# Calculated mean nearest-neighbour distance, lattice parameter b and density: crystals of space group Immm

The mean nearest-neighbour distance, lattice parameter b and density in the following table are calculated values. They were obtained with EAM in LAMMPS for 15 crystals of space group Immm.

| crystal | mean nearest-neighbour distance (Å) | b (Å) | density (g/cm³) |
|---|---|---|---|
| Fe2Ni5 | 2.49 | 3.563 | 8.649 |
| Ni2Pt | 2.52 | 3.564 | 14.650 |
| Al3Cu2 | 2.60 | 3.566 | 5.207 |
| Ni2Au | 2.59 | 3.574 | 13.399 |
| Co2NiCu2 | 2.50 | 3.580 | 8.894 |
| Fe2Ni3 | 2.50 | 3.588 | 8.523 |
| Ni2Cu3 | 2.50 | 3.617 | 8.843 |
| Co2Pd | 2.57 | 3.623 | 9.869 |
| Cu2Pt | 2.55 | 3.675 | 14.749 |
| Pd2Pt | 2.74 | 3.895 | 15.429 |
| PdPt2 | 2.75 | 3.910 | 18.531 |
| Al2Cu | 2.76 | 3.968 | 4.264 |
| Pt2Mo | 2.74 | 4.052 | 17.473 |
| WMo3 | 2.73 | 4.469 | 12.429 |
| AlMo3 | 2.72 | 4.545 | 8.107 |

- The largest mean nearest-neighbour distance in the table belongs to Al2Cu and the smallest mean nearest-neighbour distance to Fe2Ni5.
- In most cases, the crystals whose lattice parameter b is larger are also those whose mean nearest-neighbour distance is larger.
- Not every pair fits. Take Ni2Cu3 (lattice parameter b 3.617 Å, mean nearest-neighbour distance 2.50 Å) and Al3Cu2 (lattice parameter b 3.566 Å, mean nearest-neighbour distance 2.60 Å): Ni2Cu3 has the larger lattice parameter b, yet its mean nearest-neighbour distance is smaller.
- Likewise, AlMo3 has a larger lattice parameter b than PdPt2 (4.545 Å and 3.910 Å), although the mean nearest-neighbour distance of AlMo3, 2.72 Å, is smaller than the 2.75 Å found for PdPt2.